VASP 6.6.1 was used with r2SCAN to calculate work function and density of states near the Fermi level. The calculations cover 10 films with (100) faces. The table below gives the results. The structures used here come from a prior relaxation with PBEsol.

```
crystal         crystal structure                    film  work function (eV)  DOS within 0.2 eV of the Fermi level (states/eV per atom)
Zr4CuAg(100)                 C2/m                   5.7 Å                3.81                                                        1.9
NbMo2(100)                   Fmmm                   6.3 Å                3.74                                                        1.2
YCo2Ge2(100)               I4/mmm                   3.9 Å                4.32                                                        0.9
Sc2InNiCu(100)                  –  7 Å, Cu at the surface                3.62                                                        0.7
YNi2Si2(100)               I4/mmm                   3.9 Å                4.34                                                        0.7
TiNbSi3Ge(100)                 C2                   6.3 Å                4.32                                                        0.5
HfSi2(100)                   Cmcm                   9.1 Å                4.64                                                        0.5
Ta2Nb3WC6(100)               C2/m                   9.4 Å                4.01                                                        0.3
Ni2SiGe(100)                 P2_1                   9.2 Å                4.71                                                        0.3
Ta2NbC3(100)                 C2/m                  13.3 Å                3.48                                                        0.2
```

In this table, the density of states near the Fermi level and the work function show no clear relation. Of all crystals in the table, Zr4CuAg(100) has the highest density of states near the Fermi level, with 1.9 states/eV per atom. Ta2NbC3(100) has the lowest, with 0.2 states/eV per atom.